### Calculated densities for crystals that contain hafnium

Calculated here with PBE in the unnamed plane-wave code: densities of 7 crystals that contain hafnium, one row per crystal. The column for mean atomic mass is fixed by each formula and was not calculated.

<table>
<tr><th>crystal</th><th>density (g/cm³)</th><th>mean atomic mass (u)</th></tr>
<tr><td>HfPb2 (cubic Laves)</td><td>11.5</td><td>197.6</td></tr>
<tr><td>SrHfSb2 (P6/mmm)</td><td>5.0</td><td>127.4</td></tr>
<tr><td>Hf2TaN2 (P-3m1)</td><td>11.2</td><td>113.2</td></tr>
<tr><td>HfBr2 (fluorite)</td><td>7.7</td><td>112.8</td></tr>
<tr><td>ZrHf2Ge3 (P4/mmm)</td><td>5.4</td><td>111.0</td></tr>
<tr><td>HfIn2Se5 (P3m1)</td><td>5.5</td><td>100.4</td></tr>
<tr><td>HfSi2 (Imma)</td><td>8.0</td><td>78.2</td></tr>
</table>

The highest density in the table belongs to HfPb2 (11.5 g/cm³), the lowest density to SrHfSb2 (5.0 g/cm³). No clear relation between density and mean atomic mass shows up in this table.